**Computed minimum direct gaps in crystals that contain carbon**

For 18 crystals that contain carbon, the minimum direct gaps were calculated with SCAN, using GPAW 26.7.0. The values are collected below. The crystal structures were relaxed beforehand with PBEsol, a different method from the one used for these values. The column for mean atomic mass is taken from the formula alone.

```
crystal,minimum direct gap (eV),mean atomic mass (u)
CO2 (P6_222),7.07,15
CO2 (P6_322),6.45,15
CaMgC2O6 (R-3),6.17,18
SiC (zinc blende),5.06,20
NaCNO (R3m),5.05,16
SiC (wurtzite),4.46,20
MgAl2C2 (P-3m1),3.39,20
SiC (R-3m),2.12,20
AgCNO (R3m),1.96,37
TiSiC2 (R3m),1.66,25
K2PdC2 (P-3m1),1.49,42
HfSiC2 (P6_3mc),1.37,58
TiSiC2 (P3m1),1.19,25
NbInC2 (P6_3mc),1.15,58
SnC (wurtzite),1.14,65
TiSiC2 (P-4m2),0.87,25
VInC2 (P6_3mc),0.78,47
Si14GeC (P-42m),0.47,30
```

Sorting by mean atomic mass roughly sorts by minimum direct gap as well, but in the opposite direction. One case against the tendency: HfSiC2 has a mean atomic mass of 58 u and Si14GeC one of 30 u, but the minimum direct gap of HfSiC2 (1.37 eV) is larger than that of Si14GeC (0.47 eV). A further case is K2PdC2 compared with TiSiC2 (P-4m2). Although K2PdC2 has the higher mean atomic mass of the two, at 42 u against 25 u, it shows the larger minimum direct gap, 1.49 eV against 0.87 eV. No crystal here has a minimum direct gap above that of CO2 (P6_222), which is 7.07 eV, and none has one below that of Si14GeC, which is 0.47 eV.